## A table of outward shift of the neighbours and maximum shift of a host atom for point defects in crystals that contain sulfur

For this table we took 14 point defects in crystals that contain sulfur and ran PBE+D3(BJ) calculations in VASP 6.6.1 to get their outward shift of the neighbours and maximum shift of a host atom.

```
crystal,crystal structure,defect,mean outward shift of neighbours (Å),max. shift of a host atom (Å)
Sb2S3,R-3m,"S vacancy (3-fold site), cell of 34 atoms",-0.1,0.149
TiSeS,P-3m1,"Ti vacancy (next to 6 Se), cell of 23 atoms",0.0,0.056
WMoTe2S2,P3m1,"Mo vacancy (next to 3 S and 3 Te), cell of 35 atoms",0.0,0.202
Mo2Te2SeS,P3m1,"Se-on-Te antisite (site 1 of 2), cell of 24 atoms",0.0,0.035
NbMo2Se3S3,P3m1,"Mo-on-Nb antisite, cell of 36 atoms",0.0,0.042
Mo2Se3S,P3m1,"Se vacancy (site 1 of 3), cell of 23 atoms",0.0,0.045
Pt3SeS5,P3m1,"S-on-Se antisite, cell of 36 atoms",0.0,0.081
InSb3S6,R3m,"S-on-Sb antisite (site 2 of 3), cell of 30 atoms",0.0,0.292
Nb3WSeS7,P3m1,"S vacancy (site 6 of 7), cell of 35 atoms",0.0,0.081
Ta3NbS8,Pmm2,"Ta vacancy (site 3 of 3), cell of 23 atoms",0.0,0.079
W4SeS7,Pm,"Se-on-S antisite (site 5 of 7), cell of 24 atoms",0.0,0.022
TaNbSeS3,P3m1,"Ta vacancy, cell of 23 atoms",0.0,0.535
Hf2TiS6,P-3m1,"Hf-on-Ti antisite, cell of 36 atoms",0.1,0.076
MoSeS,P-6m2,"Se-on-Mo antisite (next to 6 S), +0.8% biaxial strain in the (0001) plane, cell of 24 atoms",0.1,0.129
```

We looked for a link between maximum shift of a host atom and outward shift of the neighbours and, for these crystals, did not find a clear one. Looking down the maximum shift of a host atom column, the Ta vacancy in TaNbSeS3 came out on top with 0.535 Å, while the Se-on-S antisite in W4SeS7 was at the other end with 0.022 Å.